Point defects in crystals that contain mercury: distance to the site's neighbours and density of states near the Fermi level

The following table gives calculated distance to the site's neighbours and density of states near the Fermi level for 16 point defects in crystals that contain mercury. The calculations used PBEsol and were carried out with the unnamed code.

| crystal | crystal structure | defect | mean distance to neighbours (Å) | DOS within 0.4 eV of the Fermi level (states/eV per atom) |
|---|---|---|---|---|
| KHg2 | Imma | Na-doped, cell of 24 atoms | 3.701 | 0.45 |
| Ba2CuHgS4 | P4/mmm | Ga-doped, cell of 32 atoms | 2.086 | 0.11 |
| Ti4HgPbC2 | P-6m2 | Bi-doped, cell of 32 atoms | 3.074 | 0.52 |
| HgSn2Pb3Se6 | P-1 | Au-doped, cell of 36 atoms | 2.928 | 0.25 |
| InHg | R-3m | Sn-doped, +2.4% biaxial strain in the (0001) plane, cell of 32 atoms | 3.022 | 0.43 |
| AgAuHg2 | Pmm2 | 25% Pd, −1.5% biaxial strain in the (001) plane | 2.939 | 0.32 |
| Cd5HgO6 | C2/m | Ga-doped, cell of 36 atoms | 2.070 | 0.04 |
| LaHg | P4/mmm | Zn-doped, +3% biaxial strain in the (001) plane, cell of 32 atoms | 3.527 | 1.13 |
| Ag5HgSn2 | Pm | 5% Pb | 3.182 | 0.30 |
| Li4MgHg2Ge | R3m | Pb-doped, cell of 32 atoms | 2.905 | 0.23 |
| CaHg | Cmmm | Ga-doped, +1% biaxial strain in the (110) plane, cell of 32 atoms | 3.211 | 0.60 |
| HgPt5P | P4/mmm | Fe-doped, cell of 28 atoms | 2.825 | 0.49 |
| Ac4LiHgGe2 | R-3m | 6.25% Ba | 3.395 | 0.82 |
| HgGeSb2 | R3m | Sn-doped, cell of 28 atoms | 2.759 | 0.33 |
| LiHg3 | P6_3/mmc | Ag-doped, +1.2% biaxial strain in the (0001) plane, cell of 24 atoms | 3.071 | 0.28 |
| Ag2HgSnTe2Se2 | Fmm2 | Ga-doped, cell of 32 atoms | 2.537 | 0.24 |

Within the table, the density of states near the Fermi level is highest for Zn-doped LaHg, at 1.13 states/eV per atom, and lowest for Ga-doped Cd5HgO6, at 0.04 states/eV per atom. Crystals with a higher density of states near the Fermi level tend to have a larger distance to the site's neighbours as well, although the relation is not strict.

One case that departs from this is Fe-doped HgPt5P, whose density of states near the Fermi level of 0.49 states/eV per atom exceeds the 0.30 states/eV per atom of Ag5HgSn2 with 5% Pb, while its distance to the site's neighbours of 2.825 Å is smaller than the 3.182 Å of Ag5HgSn2 with 5% Pb. A further exception concerns Ga-doped CaHg and Na-doped KHg2. Ga-doped CaHg has the higher density of states near the Fermi level (0.60 states/eV per atom against 0.45 states/eV per atom), yet its distance to the site's neighbours is smaller (3.211 Å against 3.701 Å).